### Substitution energy, density of states near the Fermi level and change in volume per atom across bismuth-doped crystals

This table holds substitution energy, density of states near the Fermi level and change in volume per atom for 11 bismuth-doped crystals. The values come from PBEsol calculations in GPAW 26.7.0.

```
crystal   crystal structure                      defect  substitution energy (eV)  DOS within 0.4 eV of the Fermi level (states/eV per atom)  change in volume (%)
YZrHCl                  R3m  Bi-doped, cell of 28 atoms                     -1.12                                                       0.66                 -0.56
PtTeS                  P3m1  Bi-doped, cell of 27 atoms                     -0.03                                                       0.27                  0.87
Cu3SbSe4              I-42m  Bi-doped, cell of 32 atoms                      0.01                                                       0.43                  0.70
GePb                   P3m1  Bi-doped, cell of 24 atoms                      0.22                                                       0.45                 -0.26
SrAlSi                P-6m2  Bi-doped, cell of 24 atoms                      0.58                                                       0.42                  2.46
SiSn                   P3m1  Bi-doped, cell of 24 atoms                      0.59                                                       0.23                  1.03
NbGeSb               P4/nmm  Bi-doped, cell of 24 atoms                      0.71                                                       0.27                  0.83
Si5Ge2C3                 Cm  Bi-doped, cell of 30 atoms                      1.71                                                       0.15                  3.19
Si2GeC                P-4m2  Bi-doped, cell of 32 atoms                      1.95                                                       0.26                  1.41
Nb2AsC             P6_3/mmc  Bi-doped, cell of 32 atoms                      2.27                                                       0.37                  1.91
Ta2NbWC4               P3m1  Bi-doped, cell of 32 atoms                      7.80                                                       0.27                  2.87
```

The highest density of states near the Fermi level belongs to Bi-doped YZrHCl, the lowest to Bi-doped Si5Ge2C3. The density of states near the Fermi level tends to be lower where the change in volume per atom is larger. Compare Bi-doped SrAlSi and Bi-doped PtTeS: the change in volume per atom is 2.46 % against 0.87 %, the density of states near the Fermi level 0.42 states/eV per atom against 0.27 states/eV per atom, so Bi-doped SrAlSi combines a larger change in volume per atom with a density of states near the Fermi level that is higher.

Only neutral defects are considered, and atoms are exchanged with the pure elements in computing their energies.